### Summary of computed change in volume per atom, distance to the site's neighbours and density of states near the Fermi level for point defects in crystals that contain carbon

Listed below are the change in volume per atom, distance to the site's neighbours and density of states near the Fermi level of 12 point defects in crystals that contain carbon, each computed at the r2SCAN+D3(BJ)-ATM level with the unnamed plane-wave code.

| crystal | crystal structure | defect | change in volume (%) | mean distance to neighbours (Å) | DOS within 0.4 eV of the Fermi level (states/eV per atom) |
|---|---|---|---|---|---|
| TiTaCN | R3m | Bi-doped, cell of 28 atoms | 3.69 | 2.349 | 0.301 |
| Zr3CN | R3c | S-doped, cell of 30 atoms | 2.21 | 2.470 | 0.539 |
| Nb2CN | P-6m2 | Cl-doped, cell of 48 atoms | 1.45 | 2.373 | 0.428 |
| WSiC2 | P3m1 | 8.33% Sc | 0.97 | 2.148 | 0.306 |
| Hf4CN2 | I-4m2 | Sn-doped, cell of 35 atoms | 0.97 | 2.453 | 0.397 |
| Ti2GaC | P6_3/mmc | B-doped, cell of 32 atoms | 0.89 | 2.148 | 0.378 |
| NbSiC2 | P3m1 | Sc-doped, cell of 32 atoms | 0.60 | 2.137 | 0.296 |
| HfNbCN | R3m | 25% Zr | 0.44 | 2.282 | 0.317 |
| NbC | rock salt | N-doped, cell of 54 atoms | −0.12 | 2.289 | 0.350 |
| TaVC2 | P4/mmm | W-doped, cell of 32 atoms | −0.58 | 2.146 | 0.494 |
| Si2GeSnC2 | Imm2 | B-doped, cell of 30 atoms | −0.80 | 1.605 | 0.172 |
| Si3C | Imm2 | 8.33% B | −5.74 | 1.700 | 0.089 |

Of the crystals in the table, Bi-doped TiTaCN had the largest change in volume per atom (3.69 %) and Si3C with 8.33% B the smallest change in volume per atom (−5.74 %). When the crystals were compared pairwise, the one with the larger change in volume per atom usually also had the larger distance to the site's neighbours. For WSiC2 with 8.33% Sc and N-doped NbC, the relation was reversed: WSiC2 with 8.33% Sc had the larger change in volume per atom (0.97 %, compared with −0.12 %), yet its distance to the site's neighbours (2.148 Å) was smaller than that of N-doped NbC (2.289 Å).